**Calculated densities of states near the Fermi level for crystals of space group I4/mmm**

WC calculations in Elk supplied the densities of states near the Fermi level of the 13 crystals of space group I4/mmm in the following table. No relaxation was performed at this stage. The structures had already been relaxed with PBE. The column of mean atomic mass derives from the formula alone, not from the calculations.

\begin{tabular}{lrr}
\hline
crystal & mean atomic mass (u) & DOS within 0.2 eV of the Fermi level (states/eV per atom) \\
\hline
Hf2RuN3 & 83 & 0.362 \\
Hf2TiN3 & 74 & 0.338 \\
HfNi2Si2 & 70 & 0.533 \\
LaPd2As2 & 100 & 0.343 \\
SrAg2Si2 & 72 & 0.297 \\
TlNi2Se2 & 96 & 0.985 \\
LaRu2As2 & 98 & 0.537 \\
WSi2 & 80 & 0.090 \\
TiAl3 & 32 & 0.447 \\
HfCo2Si2 & 71 & 0.527 \\
HfTi2Si2 & 66 & 0.686 \\
AlNi2Se2 & 60 & 1.017 \\
TaAl2Cu & 75 & 1.115 \\
\hline
\end{tabular}

The density of states near the Fermi level ranges from 0.090 states/eV per atom for WSi2 to 1.115 states/eV per atom for TaAl2Cu. Between mean atomic mass and density of states near the Fermi level the table reveals no consistent trend. Dividing the table by whether the crystals contain aluminium gives a mean density of states near the Fermi level of 0.860 states/eV per atom for the 3 that do and 0.470 states/eV per atom for those that do not.